For 12 films with (11-20) faces I have put together the ionisation energy and electron affinity below. None of these numbers are measured. They come from LDA calculations run in SIESTA. Before these calculations, the structures were relaxed with PBE, which is a different method from the one used for the values here.

```
crystal,crystal structure,film,ionisation energy (eV),electron affinity (eV)
Y2ClF(11-20),R3m,7.4 Å,2.5,2.44
ZrCdSeC(11-20),P3m1,6.0 Å,3.6,2.40
Sr2H3I(11-20),P-3m1,8.5 Å,3.7,1.23
NaS(11-20),P6_3/mmc,9.0 Å,4.0,2.70
SiGe(11-20),R-3m,"7.9 Å, H-capped",4.7,3.60
Ge(11-20),R-3,"7.5 Å, H-capped",4.7,3.78
AlGaAsN(11-20),R3m,5.3 Å,4.9,4.44
InAuTe2(11-20),P3m1,9.3 Å,5.1,4.29
In4AsP2N(11-20),R3m,8.2 Å,5.3,4.53
Al2InN3(11-20),P3m1,8.1 Å,5.4,4.30
ZnGeN2(11-20),R3m,4.8 Å,5.8,5.34
ZnGeO3(11-20),R-3,5.0 Å,7.4,5.48
```

There is a tendency for a higher ionisation energy to go with a larger electron affinity. It is a tendency, not a strict rule. Compare Sr2H3I(11-20) with Y2ClF(11-20): the ionisation energy is 3.7 eV for Sr2H3I(11-20) and 2.5 eV for Y2ClF(11-20), so Sr2H3I(11-20) has the higher ionisation energy. Even so, its electron affinity of 1.23 eV is smaller than the 2.44 eV of Y2ClF(11-20).